The calculated density, net spin moment per atom and formation energy of a set of crystals that contain strontium

What follows is a set of 15 crystals that contain strontium, with the density, net spin moment per atom and formation energy of each worked out by calculation with LDA in VASP 6.6.1.

| crystal | structure | density (g/cm³) | net moment per atom (μB) | formation energy (eV/atom) |
|---|---|---|---|---|
| Sr2ZrRuO6 | P4/mcc | 6.15 | 0.00 | -2.95 |
| SrCaVO4 | I4mm | 4.82 | 0.11 | -3.20 |
| Sr2CaRu3O9 | Cmmm | 6.39 | 0.15 | -2.15 |
| SrMg4Ti | P-6m2 | 2.54 | 0.18 | 0.20 |
| Sr2CrMoO6 | P4/mmm | 6.09 | 0.19 | -2.87 |
| Sr2RuSnO6 | I4/m | 6.62 | 0.20 | -2.37 |
| Sr4Cr2WMoO12 | I4/mmm | 6.68 | 0.20 | -2.88 |
| Sr2RuPbO6 | I4/m | 7.27 | 0.22 | -2.11 |
| Sr2TiMnS6 | Fm-3m | 4.04 | 0.28 | -1.39 |
| Sr4ZrTiMn2O12 | I4/mmm | 5.67 | 0.30 | -3.11 |
| Sr2TiMnO6 | P4/mmm | 5.66 | 0.30 | -3.12 |
| Sr2TiMnO6 | Fm-3m | 5.68 | 0.30 | -3.15 |
| Sr2TiMnSe6 | Fm-3m | 5.49 | 0.31 | -1.06 |
| Sr3Fe2O6 | I4/mmm | 5.65 | 0.63 | -2.51 |
| SrFeSO2 | P4/mmm | 5.14 | 0.69 | -1.67 |

No crystal in the table has a net spin moment per atom above that of SrFeSO2, which comes to 0.69 μB, and none falls below that of Sr2ZrRuO6, at 0.00 μB. Plotting the net spin moment per atom against the density for these crystals would give a scatter with no clear trend. Those 4 crystals that contain ruthenium come out at 0.14 μB for the mean net spin moment per atom, and the remaining crystals at 0.32 μB. The net spin moment per atom goes up at some steps and down at others in Sr2TiMnO6 (Fm-3m) 0.30 μB, Sr2TiMnS6 0.28 μB, Sr2TiMnSe6 0.31 μB, where one element descends its group. Volumes calculated with LDA tend to be a little smaller than measured values, which makes the densities a little too high.